Calculated band gaps of crystals of three elements

Using GPAW at the PBEsol+D3(BJ) level, we obtain the band gaps of 8 crystals of three elements, listed in the table. A relaxation with PBE+D3(BJ) precedes these calculations and fixes the structures. Unlike the other columns, the mean atomic mass results from the formula alone.

```
crystal          band gap (eV)  mean atomic mass (u)
Cd3Br2Cl4 (P-1)            2.9                 70.98
AlB7N8 (Cmm2)              3.9                 13.42
InCuTe2 (P-4m2)            0.0                108.39
AuIO4 (I-42m)              0.0                 64.64
LiIO4 (I4_1/a)             1.8                 32.97
AlIn5N6 (P-6m2)            0.0                 57.09
In4I3Cl (P3m1)             0.2                109.43
AlB5P6 (P-6m2)             0.0                 22.24
```

The mean atomic mass does not follow the band gap in any clear way across these crystals. Averaging over the 3 crystals that contain indium, we obtain a band gap of 0.1 eV. The remaining crystals average 1.7 eV.